## On the volume per atom and linear thermal expansion coefficient at 300 K of crystals of space group P-3m1

Calculations with PBEsol in VASP yield the volume per atom and linear thermal expansion coefficient at 300 K for 13 crystals of space group P-3m1. These values make up the table.

\begin{tabular}{lrr}
\hline
crystal & volume per atom (Å³) & linear thermal expansion at 300 K (×10⁻⁶/K) \\
\hline
YAl2Si2 & 19.6 & 10 \\
Ti3RuOs2 & 14.3 & 6 \\
Cs2PtC2 & 28.2 & 21 \\
Ga3Ni2 & 13.5 & 13 \\
Rb2PtC2 & 25.7 & 21 \\
YSc2N3 & 12.2 & 8 \\
Cs3Br2Cl & 36.9 & 51 \\
Cd3TeSe2 & 23.9 & 22 \\
K2PtC2 & 23.4 & 21 \\
Be2AlRh3 & 11.4 & 9 \\
La2SeO2 & 20.1 & 10 \\
Mg3As2 & 21.0 & 17 \\
Y3Ag2Ir & 21.5 & 12 \\
\hline
\end{tabular}

Among these crystals, Cs3Br2Cl reaches the largest linear thermal expansion coefficient at 300 K. The crystal with the smallest linear thermal expansion coefficient at 300 K is Ti3RuOs2. Crystals with a larger linear thermal expansion coefficient at 300 K tend to have a larger volume per atom as well. One exception is Ga3Ni2. Its linear thermal expansion coefficient at 300 K of 13 ×10⁻⁶/K exceeds the 10 ×10⁻⁶/K of La2SeO2, but its volume per atom (13.5 Å³) is smaller than that of La2SeO2 (20.1 Å³). The comparison of Cd3TeSe2 and Cs2PtC2 likewise runs against the tendency. Cd3TeSe2 has a linear thermal expansion coefficient at 300 K of 22 ×10⁻⁶/K, which is larger than the 21 ×10⁻⁶/K of Cs2PtC2. Its volume per atom of 23.9 Å³ is nevertheless smaller than the 28.2 Å³ of Cs2PtC2.